Calculations with PBEsol in SIESTA yield the minimum direct gap, ionisation energy and electron affinity of 13 films with (11-20) faces, which the table collects. The geometries come from an earlier relaxation with PBE.

```
crystal            crystal structure   film  minimum direct gap (eV)  ionisation energy (eV)  electron affinity (eV)
AlGaO3(11-20)                    R-3  7.4 Å                    2.126                   7.066                   4.940
Ga5SbAs4(11-20)                  R3m  6.2 Å                    0.461                   4.902                   4.593
SiSnC2(11-20)                   P3m1  6.7 Å                    0.942                   4.995                   4.271
AlInCdO4(11-20)                  R3m  5.0 Å                    0.907                   5.535                   4.688
Al5As4P(11-20)                   R3m  8.0 Å                    1.407                   5.335                   4.177
ZnSiN2(11-20)                   P3m1  4.6 Å                    1.187                   5.656                   4.469
CaZn2Sb2(11-20)                P-3m1  9.0 Å                    0.945                   3.980                   3.085
Zn4CdSeS4(11-20)                 R3m  3.9 Å                    2.947                   6.259                   3.312
Si6SnC(11-20)                    R3m  3.8 Å                    0.574                   4.612                   4.415
Si6GeC(11-20)                   P3m1  3.7 Å                    0.759                   5.054                   4.312
Cs2PtI3Cl3(11-20)                R3m  8.0 Å                    1.299                   5.747                   4.448
Ga4InSb5(11-20)                  R3m  6.7 Å                    0.533                   4.563                   4.337
SrMg2N2(11-20)                 P-3m1  7.3 Å                    0.667                   2.873                   2.206
```

Of the crystals in the table, Zn4CdSeS4(11-20) has the largest minimum direct gap, 2.947 eV, and Ga5SbAs4(11-20) the smallest minimum direct gap, 0.461 eV. As a tendency, the ionisation energy is higher in those crystals whose minimum direct gap is larger.

Compare CaZn2Sb2(11-20) and Ga5SbAs4(11-20): the first has the larger minimum direct gap, 0.945 eV against 0.461 eV, but its ionisation energy is lower, 3.980 eV against 4.902 eV. Among the crystals, 3 contain zinc. Their minimum direct gaps average 1.693 eV, those of the others 0.968 eV.